**Films with (010) faces: density of states near the Fermi level and work function**

Below you'll find the density of states near the Fermi level and work function of 17 films with (010) faces. Everything was calculated in VASP 6.6.1 at the PBEsol level.

```
crystal            crystal structure                     film  DOS within 0.2 eV of the Fermi level (states/eV per atom)  work function (eV)
Ta2W(010)                       Fmmm                    9.2 Å                                                      0.979                4.90
Zn2Al2Sn(010)                      –  14 Å, Sn at the surface                                                      0.332                4.02
TiTaSi2(010)                   P-6m2                    4.4 Å                                                      0.963                3.58
NiCu5(010)                      Cmmm                   15.9 Å                                                      0.386                4.73
NiCu2(010)                         –  11 Å, Cu at the surface                                                      0.761                4.87
ZrNi(010)                          –  10 Å, Zr at the surface                                                      0.944                3.67
NbVO4(010)                    P2_1/c                    7.1 Å                                                      0.557                5.24
Ti2AlPt2Si3(010)                   –  11 Å, Al at the surface                                                      0.746                4.15
Ca2GeSn(010)                       –   9 Å, Ca at the surface                                                      0.665                3.48
TaNb2Ru4W(010)                     –   12 Å, W at the surface                                                      0.817                4.85
CrSb2(010)                      Pnnm                    6.8 Å                                                      0.706                4.58
HfMoSi(010)                     Pnma                    6.9 Å                                                      0.591                4.03
Hf4ZnSn(010)                    C2/m                    5.4 Å                                                      1.034                3.65
HfNb2CN2(010)                   Imm2                    6.6 Å                                                      0.273                2.94
Ni2Pd4Si3(010)                  Amm2                    5.3 Å                                                      0.361                4.79
Sc4Hf2Pt9Si6(010)                  –  13 Å, Hf at the surface                                                      0.389                4.23
Ta2VC3(010)                     C2/c                   13.9 Å                                                      0.420                4.24
```

Between density of states near the Fermi level and work function there's no clear relation in this table.